Below are 17 crystals that contain oxygen with their band gaps, as calculated in GPAW 26.7.0 with PW91. All geometries were relaxed with LDA beforehand. Keep in mind that the mean atomic mass is worked out from the formula alone. Keep in mind that PW91 tends to give band gaps smaller than the measured values.

| crystal | structure | band gap (eV) | mean atomic mass (u) |
|---|---|---|---|
| SrWSeO2 | P4/mmm | 0.00 | 76.49 |
| LaLuO3 | P3m1 | 4.13 | 72.38 |
| CdO | rock salt | 0.00 | 64.20 |
| ZrHf3O8 | Pmm2 | 4.67 | 62.89 |
| Ba2HfTiO6 | P4mm | 2.56 | 59.70 |
| GePbO4 | Pmn2_1 | 0.26 | 57.30 |
| LaYO3 | P3m1 | 4.13 | 55.16 |
| Zn4CdSnO6 | R3 | 1.61 | 49.05 |
| Sr2MgWO6 | I4/m | 3.13 | 47.94 |
| LaScO3 | P3m1 | 3.64 | 46.37 |
| ZnIn2SiO6 | I4/m | 0.94 | 41.91 |
| ZrHfTi2O8 | Pm | 3.44 | 41.12 |
| GeO2 | fluorite | 0.00 | 34.88 |
| GeO2 | P3_221 | 3.63 | 34.88 |
| GeO2 | Fd-3m | 3.09 | 34.88 |
| CaCdSi2O6 | C2/c | 3.82 | 30.47 |
| MgCuO2 | I4_1/amd | 0.00 | 29.96 |

The mean atomic mass hardly differs between ZnIn2SiO6 (41.91 u) and ZrHfTi2O8 (41.12 u). The band gap does, though: 0.94 eV for ZnIn2SiO6, 3.44 eV for ZrHfTi2O8. For these crystals, knowing the mean atomic mass tells you little about the band gap. Averaged over the 3 crystals that contain lanthanum, the band gap is 3.97 eV. For the rest it is 1.94 eV.